Effective hole mass and band gap of crystals that contain zirconium

Below are 8 crystals that contain zirconium. For each one, the table shows the effective hole mass and band gap that come out of our PBE+U calculations in SIESTA. Before these calculations, we relax the crystal structures with a different method, r2SCAN.

<table>
<tr><th>crystal</th><th>hole mass (mₑ)</th><th>band gap (eV)</th></tr>
<tr><td>SrZrAl2O6 (P4/mmm)</td><td>0.8</td><td>1.71</td></tr>
<tr><td>Sr3ZrTi2O9 (Cmmm)</td><td>1.2</td><td>2.45</td></tr>
<tr><td>ZrTiPb2O6 (Fm-3m)</td><td>0.5</td><td>2.52</td></tr>
<tr><td>SrZrAl2O6 (I-42m)</td><td>1.0</td><td>2.82</td></tr>
<tr><td>KScZr2O6 (Amm2)</td><td>1.8</td><td>3.33</td></tr>
<tr><td>ZrHf3O8 (Immm)</td><td>2.3</td><td>3.69</td></tr>
<tr><td>ZrHfTiGeO8 (Pm)</td><td>2.9</td><td>3.74</td></tr>
<tr><td>ZrHf2GeO8 (Pmm2)</td><td>3.0</td><td>3.90</td></tr>
</table>

- ZrHf2GeO8 has the largest band gap in the table, 3.90 eV, and SrZrAl2O6 (P4/mmm) has the smallest, 1.71 eV.
- Effective hole mass and band gap tend to move together here: a larger effective hole mass usually comes with a larger band gap.
- Not every pair follows it. SrZrAl2O6 (P4/mmm) has an effective hole mass of 0.8 mₑ and ZrTiPb2O6 one of 0.5 mₑ, but the band gap of SrZrAl2O6 (P4/mmm) is 1.71 eV, which is smaller than the 2.52 eV of ZrTiPb2O6.
- Group the 3 crystals that contain hafnium together, and their mean band gap comes to 3.78 eV. The rest come to 2.57 eV.